For 12 crystals that contain oxygen, the maximum atomic spin moment and volume per atom were computed with PBEsol, using the unnamed code. The results are given in the table.

```
crystal             structure  max. spin moment of an atom (μB)  volume per atom (Å³)
Mg6CuO7                  R-3m                              0.62                 9.354
TiAlO3                    R3c                              0.68                 9.464
VO2                      Pbca                              0.86                 9.951
SrFeO3       cubic perovskite                              2.67                10.838
Pr2TiMnO6               Fm-3m                              2.15                11.075
Ti2MnPbO6              P4/mmm                              4.52                11.505
MoSnO4                 I4_1md                              1.15                11.747
VRuBi2O6               P4/mmm                              0.78                11.769
Mn3OF5                    P-1                              4.07                12.100
Ba2SmCu3O7               Pmmm                              4.89                13.072
Ba2TaFeO6               Fm-3m                              3.91                13.156
La2Mn2Se2O3            I4/mmm                              3.59                17.112
```

Of all the crystals listed, La2Mn2Se2O3 has the largest volume per atom, at 17.112 Å³. The smallest value belongs to Mg6CuO7, at 9.354 Å³. Crystals with a larger volume per atom mostly have a larger maximum atomic spin moment as well, though this is a tendency and not a strict rule. VRuBi2O6 and SrFeO3 go against this trend. VRuBi2O6 has the larger volume per atom of the two (11.769 Å³ against 10.838 Å³), yet its maximum atomic spin moment (0.78 μB) is smaller than that of SrFeO3 (2.67 μB).

Whether all of these crystals can be made is not something these calculations show, and some of them exist only on paper.